Here we list Young's modulus, elastic constant C13 and transverse speed of sound for 17 crystals of space group I4/mmm. The calculations used r2SCAN and were run in the unnamed plane-wave code.

| crystal | Young's modulus (GPa) | C13 (GPa) | transverse speed of sound (km/s) |
|---|---|---|---|
| Ti2VCN2 | 500.25 | 129.49 | 6.089 |
| Ti2NbCN2 | 499.31 | 121.55 | 5.724 |
| MoSi2 | 454.20 | 92.94 | 5.587 |
| Zr2HfCN2 | 444.50 | 115.22 | 4.492 |
| Nb3CN2 | 420.67 | 109.04 | 4.559 |
| Zr2HfN3 | 396.35 | 119.28 | 4.112 |
| TaMo2 | 300.22 | 158.25 | 3.020 |
| Nb2W3 | 273.84 | 166.23 | 2.651 |
| TaAl3 | 273.74 | 59.72 | 4.083 |
| NbAl3 | 269.85 | 51.07 | 5.017 |
| TiMo2 | 237.89 | 120.18 | 3.284 |
| LiNi8 | 230.51 | 137.94 | 3.288 |
| TaNb2 | 119.79 | 145.61 | 1.954 |
| Ba2Fe2H2Se2O | 84.68 | 39.11 | 2.474 |
| La3Te2S | 75.94 | 27.66 | 2.180 |
| Ca2Sb | 69.92 | 18.86 | 2.881 |
| CuAgSn | 48.27 | 69.45 | 1.408 |

The highest Young's modulus belongs to Ti2VCN2 (500.25 GPa). The lowest Young's modulus belongs to CuAgSn (48.27 GPa). In most cases, the transverse speed of sound is higher where the Young's modulus is higher. This is a tendency, not a rule.

Compare Nb2W3 and LiNi8. Nb2W3 has the higher Young's modulus, 273.84 GPa against 230.51 GPa. But its transverse speed of sound is lower, 2.651 km/s against 3.288 km/s. Zr2HfN3 and NbAl3 also break the trend. Young's modulus: 396.35 GPa for Zr2HfN3, 269.85 GPa for NbAl3. Transverse speed of sound: 4.112 km/s for Zr2HfN3, 5.017 km/s for NbAl3. So Zr2HfN3 has the higher Young's modulus but the lower transverse speed of sound. Nb2W3 and NbAl3 are close in Young's modulus, with 273.84 GPa and 269.85 GPa. Still, their values of transverse speed of sound are far apart, 2.651 km/s and 5.017 km/s.